The table below gives elastic constant C13 and maximum zone-centre phonon frequency without LO shift for 14 crystals of space group P-3m1. All values were obtained from SevenNet-0 calculations carried out in SevenNet.

| crystal | C13 (GPa) | max. phonon at Γ, no LO shift (cm⁻¹) |
|---|---|---|
| Fe8Ni3Cu | 34.3 | 293 |
| VMnBi2 | 44.9 | 206 |
| HfTiIn2Si2 | 70.8 | 221 |
| VMnSb2 | 75.0 | 226 |
| VMnAs2 | 77.5 | 252 |
| Ti4Ga2CN | 105.7 | 560 |
| Sc2GaN3 | 124.3 | 648 |
| Ni3IrSi2 | 164.5 | 373 |
| Zr3CN2 | 170.5 | 530 |
| ZrHfN2 | 174.8 | 622 |
| Ti3CN2 | 211.9 | 628 |
| Zr2NbCN2 | 225.3 | 513 |
| Ti5NbN6 | 226.4 | 594 |
| ZrHfMo4N6 | 301.0 | 662 |

Crystals with a higher elastic constant C13 tend to have a higher maximum zone-centre phonon frequency without LO shift as well, although the trend is not strict. Zr2NbCN2 runs against this trend. Its elastic constant C13 is higher than that of Sc2GaN3 (225.3 GPa against 124.3 GPa), yet its maximum zone-centre phonon frequency without LO shift is lower (513 cm⁻¹ against 648 cm⁻¹). For VMnAs2 252 cm⁻¹, VMnSb2 226 cm⁻¹, VMnBi2 206 cm⁻¹, which varies one element down a group of the periodic table, each step lowers the maximum zone-centre phonon frequency without LO shift. Averaged over the 8 crystals that contain nitrogen, the maximum zone-centre phonon frequency without LO shift is 595 cm⁻¹. For the remaining crystals, the average is 262 cm⁻¹. The values of the maximum zone-centre phonon frequency without LO shift span a range between VMnBi2, at 206 cm⁻¹, and ZrHfMo4N6, at 662 cm⁻¹.